Using GPAW 26.7.0 with PBEsol, we obtained the formation energy and maximum atomic spin moment of 8 crystals that contain carbon, listed below. Unlike the other columns, the mean atomic mass follows from the composition.

\begin{tabular}{lrrrr}
\hline
crystal & structure & mean atomic mass (u) & formation energy (eV/atom) & max. spin moment of an atom (μB) \\
\hline
Y2Fe17C3 & R-3m & 52.9 & -0.10 & 2.41 \\
Ti4Ta2CrAlC4 & P-6m2 & 56.7 & -0.63 & 2.40 \\
Ta3V2CrC6 & C2/m & 64.1 & -0.44 & 1.34 \\
Mn6GaSnC2 & P4/mmm & 54.2 & -0.11 & 1.19 \\
Mn6AlSnC2 & P4/mmm & 49.9 & -0.15 & 1.17 \\
Ti2Ta3Sn2C3 & P3m1 & 91.2 & 0.47 & 0.45 \\
Co5C8 & F-43m & 30.1 & 1.19 & 0.21 \\
Hf2MoC3 & P6\_3mc & 81.5 & -0.04 & 0.19 \\
\hline
\end{tabular}

The maximum atomic spin moment and the formation energy broadly move in opposite directions: where the maximum atomic spin moment is larger, the formation energy is mostly lower. Y2Fe17C3 and Ta3V2CrC6 go against this trend: Y2Fe17C3 has the larger maximum atomic spin moment of the two (2.41 μB against 1.34 μB), yet its formation energy is higher (-0.10 eV/atom against -0.44 eV/atom).